**On the distance to the site's neighbours and change in volume per atom of germanium-doped crystals that contain nitrogen**

For 13 germanium-doped crystals that contain nitrogen, the distance to the site's neighbours and change in volume per atom were computed with the unnamed code using r2SCAN. The values are collected in the table below.

| crystal | crystal structure | defect | mean distance to neighbours (Å) | change in volume (%) |
|---|---|---|---|---|
| AlGa5N6 | P3m1 | Ge-doped, cell of 48 atoms | 1.91 | 0.758 |
| Ti2GaN | P6_3/mmc | Ge-doped, cell of 32 atoms | 2.87 | -0.268 |
| TaNO | C2/m | Ge-doped, cell of 36 atoms | 2.02 | -0.941 |
| AlN | wurtzite | Ge-doped, +2.4% biaxial strain in the (0001) plane, cell of 72 atoms | 2.05 | 0.380 |
| Sn3N4 | P6_3/m | Ge-doped, cell of 28 atoms | 2.39 | 5.339 |
| Al5GaAs3N3 | P3m1 | Ge-doped, cell of 48 atoms | 2.38 | -0.245 |
| In4As2PN | Cm | Ge-doped, cell of 32 atoms | 2.62 | 3.447 |
| GaAlN2 | Cm | Ge-doped, cell of 36 atoms | 1.91 | 1.093 |
| TiSiN2O | Cc | Ge-doped, cell of 30 atoms | 1.81 | 1.459 |
| In2PN | P-4m2 | Ge-doped, cell of 32 atoms | 2.56 | 0.809 |
| MgCN2 | R-3m | Ge-doped, cell of 64 atoms | 1.75 | 3.608 |
| CuPN2 | I-42d | Ge-doped, cell of 32 atoms | 2.17 | 5.995 |
| B2PN | P3m1 | Ge-doped, cell of 36 atoms | 1.96 | 0.474 |

In this set, knowing the change in volume per atom of a crystal says little about its distance to the site's neighbours. Taken together, the 4 crystals that contain gallium reach a mean change in volume per atom of 0.335 %. For the remaining crystals the mean is 2.286 %. The largest change in volume per atom in the table, 5.995 %, belongs to Ge-doped CuPN2, whereas Ge-doped TaNO has the smallest, -0.941 %.